**Computed band gap and ionisation energy, films that contain oxygen**

Given: the band gap and ionisation energy of 11 films that contain oxygen, as calculated with PBE in GPAW. The structures had been relaxed beforehand with a different method, r2SCAN.

| crystal | crystal structure | film | band gap (eV) | ionisation energy (eV) |
|---|---|---|---|---|
| SiGeO4(001) | C2 | 19.0 Å | 3.171 | 8.1 |
| MgSb2O6(100) | P4_2/mnm | 4.7 Å | 1.916 | 8.0 |
| SnO2(100) | Pbcn | 7.1 Å | 1.320 | 7.8 |
| SnSiO4(010) | Cmmm | 12.9 Å | 1.547 | 7.1 |
| ScTaO4(100) | I-4m2 | 7.8 Å | 3.377 | 7.1 |
| GeO2(101) | rutile | 12.1 Å | 1.689 | 7.1 |
| TaNO(001) | P2_1/c | 7.7 Å | 1.858 | 6.9 |
| AlAgO2(010) | Pna2_1 | 6.9 Å | 0.948 | 5.8 |
| NaNO2(110) | Imm2 | 9.1 Å | 2.512 | 5.6 |
| Ta2O5(010) | Cmmm | 13.1 Å | 0.795 | 5.6 |
| HfO2(100) | P4_2/nmc | 5.3 Å | 2.581 | 4.7 |

ScTaO4(100) has the largest band gap in the table, 3.377 eV. Ta2O5(010) has the smallest band gap, 0.795 eV. Here the band gap does not follow the ionisation energy in any clear pattern. The ionisation energy of SiGeO4(001), 8.1 eV, is close to that of MgSb2O6(100), 8.0 eV. The band gap is not: 3.171 eV for SiGeO4(001), 1.916 eV for MgSb2O6(100).